Using the unnamed code with r2SCAN, I calculated the maximum gap near the Fermi level and substitution energy of 10 point defects in crystals that contain silicon, as listed below.

\begin{tabular}{lrrrr}
\hline
crystal & crystal structure & defect & max. gap near the Fermi level (eV) & substitution energy (eV) \\
\hline
CdCu2SiS4 & Pmn2\_1 & Se-doped, cell of 32 atoms & 1.4 & 0.421 \\
Si7Ge & Pm & As-doped, cell of 32 atoms & 0.4 & 0.533 \\
SiGe & P-6m2 & Bi-doped, +0.8\% biaxial strain in the (0001) plane, cell of 36 atoms & 0.2 & 1.579 \\
In2Si2O7 & Fd-3m & Zn-doped, cell of 44 atoms & 2.7 & 1.875 \\
Si & diamond & Cr-doped, cell of 54 atoms & 0.3 & 2.391 \\
SiC & P6\_3mc & Be-doped, cell of 48 atoms & 1.9 & 3.827 \\
SiGeO4 & Cmmm & N-doped, cell of 24 atoms & 2.3 & 4.474 \\
Mg2SiO4 & spinel & In-doped, cell of 56 atoms & 4.0 & 6.231 \\
SrSiO3 & C2/c & H-doped, cell of 30 atoms & 5.3 & 7.358 \\
SiO2 & P4\_12\_12 & Pb-doped, cell of 24 atoms & 3.8 & 7.716 \\
\hline
\end{tabular}

The smallest maximum gap near the Fermi level belonged to Bi-doped SiGe (0.2 eV) and the largest maximum gap near the Fermi level to H-doped SrSiO3 (5.3 eV). Crystals with a larger maximum gap near the Fermi level mostly had a higher substitution energy as well. One exception was Se-doped CdCu2SiS4: its maximum gap near the Fermi level was larger than that of Bi-doped SiGe (1.4 eV against 0.2 eV), yet its substitution energy was lower (0.421 eV against 1.579 eV).

These were neutral defects, and the energies assumed atoms exchanged with the pure elements.